Calculated with SevenNet-0 in SevenNet, the change in volume per atom and distance to the site's neighbours of 8 point defects in crystals that contain sulfur are listed here.

```json
[
  {"crystal": "CdPb2SeS2", "crystal structure": "P3m1", "defect": "Bi-doped, cell of 24 atoms", "change in volume (%)": 1.87, "mean distance to neighbours (Å)": 2.911},
  {"crystal": "GaMo4S8", "crystal structure": "F-43m", "defect": "W-doped, cell of 26 atoms", "change in volume (%)": -0.05, "mean distance to neighbours (Å)": 2.587},
  {"crystal": "Zn3SeS2", "crystal structure": "P3m1", "defect": "Cl-doped, cell of 24 atoms", "change in volume (%)": 1.56, "mean distance to neighbours (Å)": 2.585},
  {"crystal": "CuS", "crystal structure": "P4_2/mmc", "defect": "Al-doped, cell of 32 atoms", "change in volume (%)": 0.23, "mean distance to neighbours (Å)": 2.317},
  {"crystal": "MgZnCd2S4", "crystal structure": "P3m1", "defect": "B-doped, cell of 32 atoms", "change in volume (%)": 0.91, "mean distance to neighbours (Å)": 1.983},
  {"crystal": "Na2SO4", "crystal structure": "Fddd", "defect": "F-doped, cell of 28 atoms", "change in volume (%)": 2.80, "mean distance to neighbours (Å)": 2.213},
  {"crystal": "ReTeS", "crystal structure": "F-43m", "defect": "25% As", "change in volume (%)": 0.11, "mean distance to neighbours (Å)": 2.479},
  {"crystal": "Al2CdS4", "crystal structure": "I-4", "defect": "10% Si", "change in volume (%)": 0.04, "mean distance to neighbours (Å)": 2.160}
]
```

The largest distance to the site's neighbours is that of Bi-doped CdPb2SeS2, at 2.911 Å, and the smallest is that of B-doped MgZnCd2S4, at 1.983 Å. Knowing the distance to the site's neighbours of a crystal here says little about its change in volume per atom. The distance to the site's neighbours hardly separates W-doped GaMo4S8 (2.587 Å) from Cl-doped Zn3SeS2 (2.585 Å). Their changes in volume per atom, -0.05 % and 1.56 %, are clearly apart.